### Mean nearest-neighbour distance and surface energy of films with (100) faces

Here are 9 films with (100) faces. Their mean nearest-neighbour distance and surface energy were calculated with r2SCAN in the unnamed code.

| crystal | crystal structure | film | mean nearest-neighbour distance (Å) | surface energy (J/m²) |
|---|---|---|---|---|
| Sc2AlSi2(100) | P4/mbm | 16.4 Å | 2.5491 | 1.54 |
| Zr2Au(100) | I4/mmm | 9.9 Å | 2.9037 | 1.89 |
| AgIrSi2(100) | Pmn2_1 | 7.1 Å | 2.3878 | 0.78 |
| TaW(100) | Cmmm | 4.8 Å | 2.6427 | 3.67 |
| BaPdSiGe2(100) | I4mm | 9.0 Å | 2.6791 | 0.76 |
| HfO2(100) | P4_2/nmc | 14.1 Å | 2.0317 | 1.28 |
| ThOs2Si2(100) | I4/mmm | 6.3 Å | 2.5251 | 2.48 |
| SrCaTi2O6(100) | I-42m | 10.9 Å | 1.9769 | 1.10 |
| TaNbP2(100) | Imm2 | 6.6 Å | 2.4540 | 2.78 |

The largest mean nearest-neighbour distance belongs to Zr2Au(100) (2.9037 Å) and the smallest to SrCaTi2O6(100) (1.9769 Å). Here the mean nearest-neighbour distance and the surface energy look unrelated. TaW(100) and BaPdSiGe2(100) have nearly the same mean nearest-neighbour distance (2.6427 Å, 2.6791 Å) but clearly different surface energy: 3.67 J/m² vs 0.76 J/m².